# Numerical results for sheets that contain sulfur: band gap, layer spacing and ionisation energy

The following table holds the band gap, layer spacing and ionisation energy of 7 sheets that contain sulfur. The values come from calculations in VASP with rev-vdW-DF2.

\begin{tabular}{lrrrr}
\hline
crystal & form & band gap (eV) & layer spacing (Å) & ionisation energy (eV) \\
\hline
Sb2S3 & 3 layers & 0.40 & 9.1744 & 5.8 \\
Pt2SnSe4S2 & 2 layers & 1.13 & 5.7985 & 5.9 \\
HfSn2Se5S & 2 layers & 0.28 & 6.1347 & 6.1 \\
GaS & turned 180°, S over Ga & 2.09 & 7.8082 & 6.1 \\
Bi2S3 & 3 layers & 0.65 & 9.2499 & 6.2 \\
HfS2 & 4 layers & 0.37 & 6.1919 & 6.5 \\
HfSn2S6 & 2 layers & 0.89 & 5.9081 & 6.7 \\
\hline
\end{tabular}

Ordering the crystals by layer spacing gives no recognisable order in the band gap.